# The band gap and effective electron mass of crystals that contain sulfur

Listed below are the band gap and effective electron mass of 7 crystals that contain sulfur, as calculated in SIESTA with WC. The crystal structures used in these calculations had previously been relaxed with PBEsol.

| crystal | band gap (eV) | electron mass (mₑ) |
|---|---|---|
| AlAuTeS (I2_12_12_1) | 0.37 | 0.09 |
| AlCuTeS (I2_12_12_1) | 0.83 | 0.21 |
| AlAgTeS (I2_12_12_1) | 1.05 | 0.18 |
| AlInSO2 (P1) | 1.25 | 0.25 |
| Mg4Pb4SeS7 (Cm) | 1.31 | 0.62 |
| Si2CSO (Cc) | 2.56 | 0.62 |
| K2BaS2 (P-3m1) | 2.85 | 0.32 |

Crystals with a larger effective electron mass tend to have a larger band gap as well, although the relation is not strict. The tendency does not hold for Mg4Pb4SeS7 and K2BaS2. The effective electron mass is 0.62 mₑ for Mg4Pb4SeS7 and 0.32 mₑ for K2BaS2, but the band gap of Mg4Pb4SeS7, 1.31 eV, is smaller than the 2.85 eV of K2BaS2. The largest band gap in the table belongs to K2BaS2, at 2.85 eV, while the smallest is that of AlAuTeS, at 0.37 eV. As one element is replaced by its heavier group neighbours (AlCuTeS 0.83 eV, AlAgTeS 1.05 eV, AlAuTeS 0.37 eV), the band gap shows no monotonic trend.